**Electronic permittivity, birefringence and minimum direct gap of crystals that contain oxygen**

The table below gives the electronic permittivity, birefringence and minimum direct gap of 10 crystals that contain oxygen. All values come from PBEsol calculations carried out in the unnamed plane-wave code.

| crystal | electronic relative permittivity | birefringence, extraordinary less ordinary index | minimum direct gap (eV) |
|---|---|---|---|
| HfGeO4 (P6_3mc) | 2.319 | 0.0023 | 4.62 |
| Sr2SiO4 (I4/mmm) | 3.846 | -0.0110 | 4.56 |
| Mg4HfSiO8 (F-43m) | 3.399 | 0.0000 | 4.31 |
| Hf3TiO8 (I-42m) | 5.480 | -0.1359 | 3.58 |
| Rb3NbO8 (I-42m) | 2.836 | -0.0098 | 2.97 |
| LiNbO3 (P4mm) | 4.734 | -0.1699 | 2.62 |
| CaTi2SnO6 (P4mm) | 6.042 | -0.1918 | 2.47 |
| Ba2ZrTiO6 (Fm-3m) | 5.674 | 0.0000 | 2.39 |
| BaSrO2 (P4/mmm) | 4.091 | 0.0000 | 2.06 |
| Ga4CN2O (I-42m) | 6.372 | -0.0044 | 1.64 |

- HfGeO4 shows the largest minimum direct gap in the table (4.62 eV), while Ga4CN2O shows the smallest (1.64 eV).
- As a rule, though not without exception, the crystals with the higher electronic permittivity show the smaller minimum direct gap.
- Sr2SiO4 and Rb3NbO8 depart from the trend. With an electronic permittivity of 3.846, Sr2SiO4 exceeds Rb3NbO8 (2.836), yet the minimum direct gap of Sr2SiO4, 4.56 eV, is larger than that of Rb3NbO8, 2.97 eV.
- If we separate the 3 crystals that contain hafnium from the rest, their mean minimum direct gap is 4.17 eV, against 2.67 eV for the remainder.